### Calculated Young's modulus, transverse speed of sound, maximum zone-centre phonon frequency without LO shift and Fermi velocity of crystals that contain aluminium

For each of 14 crystals that contain aluminium, the table gives Young's modulus, transverse speed of sound, maximum zone-centre phonon frequency without LO shift and Fermi velocity. Values are results of PBEsol calculations carried out with the unnamed plane-wave code.

```
crystal   structure  Young's modulus (GPa)  transverse speed of sound (km/s)  max. phonon at Γ, no LO shift (cm⁻¹)  mean Fermi velocity (×10⁵ m/s)
AlAgPtRu      F-43m                    154                              2.13                                   255                             3.3
MnAlNiAu       Pmmm                    165                              2.43                                   324                             2.2
AlNiPt         I4mm                    199                              2.48                                   335                             5.2
Al2RhIr        P3m1                    172                              2.52                                   378                             4.5
Al2PtMo      P4/mmm                    179                              2.59                                   364                             3.6
AlAgRhRu      F-43m                    182                              2.61                                   272                             2.9
TiNbAlMo      F-43m                    138                              2.71                                   331                             2.2
Ti2AlPt        P3m1                    165                              2.74                                   335                             2.5
AlCuIr2        P3m1                    309                              2.87                                   345                             2.9
AlRu2Mo      P4/mmm                    277                              3.27                                   330                             3.8
NbAlCoCu       P4mm                    223                              3.34                                   330                             3.6
Al2Mo        P6/mmm                    190                              3.61                                   419                             4.0
Al2NiRu      P4/mmm                    274                              3.92                                   386                             5.3
TiAlC2       P4/mmm                    294                              5.24                                   599                             4.3
```

The Young's modulus and the transverse speed of sound broadly rise together: a higher Young's modulus usually comes with a higher transverse speed of sound. The tendency does not hold for AlNiPt compared with Ti2AlPt. With a higher Young's modulus (199 GPa, against 165 GPa for Ti2AlPt), AlNiPt has a lower transverse speed of sound, 2.48 km/s against 2.74 km/s. A mean transverse speed of sound of 2.48 km/s is found for the 4 crystals that contain platinum, and one of 3.25 km/s for the rest.